### Volume per atom, density and band gap of crystals of space group Cm that contain nitrogen

For 6 crystals of space group Cm that contain nitrogen, we calculated the volume per atom, density and band gap with PBE+D3(BJ), using VASP. The results are collected in the table below.

| crystal | volume per atom (Å³) | density (g/cm³) | band gap (eV) |
|---|---|---|---|
| AlB3PN3 | 11.01 | 2.5 | 1.17 |
| ScB7N8 | 9.41 | 2.6 | 1.07 |
| InB5PN5 | 12.51 | 3.0 | 0.00 |
| BiPN2Cl4 | 25.04 | 3.4 | 0.93 |
| InBBiN | 18.94 | 7.6 | 0.00 |
| NbWI2N2 | 18.06 | 8.6 | 0.00 |

The band gap and the density broadly move in opposite directions: a larger band gap usually goes with a lower density. BiPN2Cl4 runs against this trend. Its band gap is larger than that of InB5PN5 (0.93 eV against 0.00 eV), yet its density is higher (3.4 g/cm³ against 3.0 g/cm³).

With PBE+D3(BJ), calculated band gaps usually fall below the measured values.